# Table of effective hole mass and band gap for crystals of four elements

PBE calculations in CP2K supply the effective hole mass and band gap for the 9 crystals of four elements of this table. Before these calculations, the structures had been relaxed with r2SCAN.

| crystal | structure | hole mass (mₑ) | band gap (eV) |
|---|---|---|---|
| Ti2SnPb3O9 | Cm | 0.60 | 2.228 |
| Mg3Zn2Cd3Se8 | Pm | 0.32 | 1.203 |
| Mg3Zn2Cd3S8 | Pm | 0.51 | 1.866 |
| CaZr2PbO6 | I-42m | 1.19 | 3.325 |
| Al2Ga3InP6 | Cm | 0.27 | 0.626 |
| LiScAg2Cl6 | Fm-3m | 1.39 | 1.645 |
| Al2Ga3InN6 | Cm | 0.60 | 1.860 |
| Sr2NbBiO6 | Amm2 | 1.50 | 3.341 |
| AlGaBN3 | P3m1 | 0.57 | 2.897 |

The band gap ranges from 0.626 eV for Al2Ga3InP6 to 3.341 eV for Sr2NbBiO6. The band gap and the effective hole mass mostly rise together across the table. AlGaBN3 runs against this: its band gap is larger than that of LiScAg2Cl6 (2.897 eV against 1.645 eV), yet its effective hole mass is smaller (0.57 mₑ against 1.39 mₑ). Averaged over the 3 crystals that contain oxygen, the band gap is 2.965 eV, against 1.683 eV for the rest. Measured band gaps are usually larger than those calculated with PBE.